Here we compare 9 crystals that contain magnesium by their minimum optical phonon frequency, volume per atom and effective electron mass. All values come from calculations with r2SCAN in the unnamed plane-wave code.

```
crystal             min. optical phonon at Γ (cm⁻¹)  volume per atom (Å³)  electron mass (mₑ)
MgCd2Se2S (I-4m2)                                50                  26.8                0.17
MgZn3Se4 (P3m1)                                  41                  23.6                0.14
KMg2GaS4 (I-42m)                                100                  23.2                0.28
Mg2GaAuS4 (I-42m)                               -33                  21.9                0.22
Mg2ZrTiO6 (I4mm)                               -155                  13.5                0.53
MgTaNbO6 (P-42_1m)                              -66                  11.4                1.87
Mg3ZnGe2O8 (R-3m)                               146                  10.1                0.32
MgZnGe2O6 (R3)                                  138                   9.8                0.30
MgZnO2 (P-3m1)                                   83                   9.5                0.34
```

When we move to crystals whose effective electron mass is larger, the volume per atom mostly becomes smaller. The tendency does not hold for Mg2ZrTiO6 and MgZnGe2O6. Although Mg2ZrTiO6 has a larger effective electron mass (0.53 mₑ against 0.30 mₑ), its volume per atom is larger than that of MgZnGe2O6 (13.5 Å³ against 9.8 Å³).

The 5 crystals that contain oxygen have a mean volume per atom of 10.9 Å³, the others a mean of 23.9 Å³. The volume per atom ranges from 9.5 Å³ for MgZnO2 to 26.8 Å³ for MgCd2Se2S.

The table lists imaginary frequencies as negative numbers. Any such value shows that the structure, as given, is not stable.